Below are 14 films with (10-10) faces with their minimum direct gap and ionisation energy, each calculated with r2SCAN using the unnamed code.

<table>
<tr><th>crystal</th><th>crystal structure</th><th>film</th><th>minimum direct gap (eV)</th><th>ionisation energy (eV)</th></tr>
<tr><td>MgCdO2(10-10)</td><td>R-3m</td><td>5.4 Å</td><td>0.7</td><td>4.094</td></tr>
<tr><td>InAs(10-10)</td><td>wurtzite</td><td>14.9 Å</td><td>0.7</td><td>5.080</td></tr>
<tr><td>In6SbAs3P2(10-10)</td><td>P31m</td><td>19.3 Å</td><td>0.9</td><td>5.090</td></tr>
<tr><td>Al2Ga3InSb6(10-10)</td><td>P31m</td><td>6.6 Å</td><td>1.2</td><td>5.239</td></tr>
<tr><td>MgZnSe2(10-10)</td><td>R-3m</td><td>5.5 Å</td><td>1.4</td><td>5.229</td></tr>
<tr><td>Al3GaIn2N6(10-10)</td><td>–</td><td>9 Å, In at the surface</td><td>1.5</td><td>5.172</td></tr>
<tr><td>ZnO(10-10)</td><td>wurtzite</td><td>5.7 Å</td><td>1.7</td><td>5.908</td></tr>
<tr><td>Mg2SnS3(10-10)</td><td>P-3m1</td><td>6.6 Å</td><td>2.8</td><td>6.007</td></tr>
<tr><td>K2Ge2Pb2O7(10-10)</td><td>P-3</td><td>15.0 Å</td><td>2.9</td><td>4.973</td></tr>
<tr><td>LiAgCl2(10-10)</td><td>R-3m</td><td>5.4 Å</td><td>2.9</td><td>6.252</td></tr>
<tr><td>Al5GaN6(10-10)</td><td>P31m</td><td>14.1 Å</td><td>3.5</td><td>6.007</td></tr>
<tr><td>Li2HCl(10-10)</td><td>R-3m</td><td>5.8 Å</td><td>4.6</td><td>5.877</td></tr>
<tr><td>CsCaBr3(10-10)</td><td>P6_3/mmc</td><td>6.7 Å</td><td>5.1</td><td>6.426</td></tr>
<tr><td>K2TiF6(10-10)</td><td>P-3m1</td><td>19.8 Å</td><td>5.5</td><td>7.835</td></tr>
</table>

The crystals ZnO(10-10) and Li2HCl(10-10) have nearly the same ionisation energy, 5.908 eV and 5.877 eV, but clearly different values of minimum direct gap, 1.7 eV and 4.6 eV. There is a tendency for the ionisation energy and the minimum direct gap to rise together, so a higher ionisation energy usually comes with a larger minimum direct gap. Compare Al2Ga3InSb6(10-10) and K2Ge2Pb2O7(10-10). The ionisation energy is higher for Al2Ga3InSb6(10-10) (5.239 eV against 4.973 eV), but the minimum direct gap of Al2Ga3InSb6(10-10) is smaller (1.2 eV against 2.9 eV), contrary to the trend. Mg2SnS3(10-10) and Li2HCl(10-10) also go against the tendency. The ionisation energy of Mg2SnS3(10-10) is higher (6.007 eV against 5.877 eV), but its minimum direct gap (2.8 eV) is smaller than that of Li2HCl(10-10) (4.6 eV). Taking only the 4 crystals that contain indium, the mean minimum direct gap is 1.1 eV. The remaining crystals average 3.1 eV.